Using SIESTA 5.4.2 with PBE, we computed the lattice parameter c and density of states near the Fermi level of 15 crystals of space group Pm, and the table reports the results.

| crystal | c (Å) | DOS within 0.2 eV of the Fermi level (states/eV per atom) |
|---|---|---|
| MgCu3SeS3 | 6.64 | 0.801 |
| Ti3Al4Pt | 5.50 | 0.707 |
| Ti3PdSi2Ge2 | 7.08 | 0.707 |
| TiNi2PdGe4 | 6.04 | 0.677 |
| Co2Pd4SiGe2 | 6.45 | 0.608 |
| Ti3CoSi4 | 6.23 | 0.606 |
| TiCoNi2Ge4 | 5.84 | 0.604 |
| Zr3MoSi4 | 6.82 | 0.576 |
| Ir4Si3Ge | 6.36 | 0.473 |
| HfTi3Si2Ge2 | 6.77 | 0.323 |
| NiPtRu2Si4 | 6.37 | 0.301 |
| CoNi2PtSi4 | 5.85 | 0.290 |
| CoPdPt2Si4 | 6.02 | 0.290 |
| Ni2Pd4SiGe2 | 6.57 | 0.264 |
| Pt4Si3Ge | 6.08 | 0.244 |

The values of the density of states near the Fermi level span a range between Pt4Si3Ge, at 0.244 states/eV per atom, and MgCu3SeS3, at 0.801 states/eV per atom. Within this table, the lattice parameter c and the density of states near the Fermi level show no clear relation.